For 12 crystals of space group P4mm that contain oxygen, the lattice parameter a and density were computed with the unnamed plane-wave code using rVV10. The values are collected in the table below.

\begin{tabular}{lrr}
\hline
crystal & a (Å) & density (g/cm³) \\
\hline
ZnCdO2 & 4.09 & 6.17 \\
ZnSn3O4 & 3.91 & 5.57 \\
MgGe2SnO4 & 3.82 & 4.53 \\
CaSnO2 & 4.02 & 4.40 \\
MgCd3Sn2O6 & 4.14 & 5.71 \\
CdPbO2 & 4.29 & 7.87 \\
In2CdSnO4 & 3.99 & 6.01 \\
CuSnO2 & 3.88 & 5.60 \\
ZnCd3Sn2O6 & 4.13 & 6.15 \\
ZnPbO2 & 4.05 & 7.62 \\
BaSnO2 & 4.34 & 6.28 \\
CdAg2SnO4 & 4.27 & 6.66 \\
\hline
\end{tabular}

The density ranges from 4.40 g/cm³ for CaSnO2 to 7.87 g/cm³ for CdPbO2. Crystals with a larger lattice parameter a tend to have a higher density as well.

Counter to this trend, the lattice parameter a of CaSnO2 (4.02 Å) is larger than that of CuSnO2 (3.88 Å), and yet the density of CaSnO2 (4.40 g/cm³) is lower than that of CuSnO2 (5.60 g/cm³). Averaged over the 9 crystals that contain tin, the density is 5.66 g/cm³, whereas the others average 7.22 g/cm³.